Selected point defects in crystals that contain germanium: calculated change in volume per atom and density of states near the Fermi level

The 9 point defects in crystals that contain germanium below are listed with their change in volume per atom and density of states near the Fermi level, computed by r2SCAN in VASP.

```
crystal   crystal structure                      defect  change in volume (%)  DOS within 0.4 eV of the Fermi level (states/eV per atom)
Si4GeSn3              P-43m   C-doped, cell of 32 atoms                -3.930                                                        0.0
Si5GeC4               I-4m2                       25% P                26.492                                                        0.1
Si5Ge2C3                 Cm  Bi-doped, cell of 30 atoms                 2.519                                                        0.1
Si2GeC                  R3m  Al-doped, cell of 28 atoms                 0.200                                                        0.1
Si4Ge3C                 R3m                      25% In                 6.821                                                        0.2
WGe2                 I4/mmm  Sn-doped, cell of 27 atoms                 1.715                                                        0.2
CaPd2Ge2             I4/mmm  Pb-doped, cell of 25 atoms                 3.737                                                        0.4
SrPd2Ge2             I4/mmm  Ta-doped, cell of 25 atoms                -3.791                                                        0.5
V3Ge                  Pm-3n  Sb-doped, cell of 32 atoms                 1.475                                                        1.1
```

Within this set, the density of states near the Fermi level gives no useful indication of the change in volume per atom. Of the crystals listed, Si5GeC4 with 25% P has the largest change in volume per atom (26.492 %) and C-doped Si4GeSn3 the smallest (-3.930 %).